### Crystals that contain tin: calculated density, mean nearest-neighbour distance, formation energy and band gap

This table gives density, mean nearest-neighbour distance, formation energy and band gap for 14 crystals that contain tin. The values are not measured. They were calculated with PBE, using GPAW.

```
crystal             density (g/cm³)  mean nearest-neighbour distance (Å)  formation energy (eV/atom)  band gap (eV)
ZrTiSn2O6 (R3m)                 5.6                                2.010                       −2.35           2.11
Li18Si3Sn5 (P3m1)               2.9                                2.688                       −0.31           0.00
CsSnPbCl5 (Fmmm)                4.1                                2.847                       −1.39           3.12
Cs2CdSnI6 (P4/m)                4.5                                3.243                       −1.09           0.72
BaAl2SnO6 (R32)                 5.9                                2.012                       −2.26           0.36
Si2GeSn (Pmm2)                  4.2                                2.476                        0.11           0.00
SrAl2SnO6 (R3)                  5.3                                1.977                       −2.47           2.16
Ti3Sn (Cu3Au type)              6.0                                2.944                       −0.27           0.00
Al2SnPbO6 (R3)                  7.0                                1.987                       −2.02           1.30
BaSrSn6 (Fm-3m)                 6.5                                3.487                       −0.37           0.00
HfSnSe4 (Cmmm)                  6.2                                2.667                       −0.67           0.00
GeSnO4 (F-43m)                  2.8                                1.779                       −1.32           1.76
Y2MgSnS6 (P-6m2)                3.5                                2.541                       −1.30           0.00
Si2SnS6 (C2)                    2.8                                2.184                       −0.45           1.44
```

- Compare GeSnO4 and Y2MgSnS6. Their formation energies are close, −1.32 eV/atom against −1.30 eV/atom. Their band gaps are not: 1.76 eV against 0.00 eV.
- In general, the band gap is smaller where the formation energy is higher, although there are exceptions.
- Compare GeSnO4 and BaAl2SnO6. GeSnO4 has the higher formation energy, −1.32 eV/atom against −2.26 eV/atom. Its band gap, however, is larger: 1.76 eV against 0.36 eV.
- Split the table in two groups. The 5 crystals that contain oxygen have a mean band gap of 1.54 eV, and all others have a mean of 0.59 eV.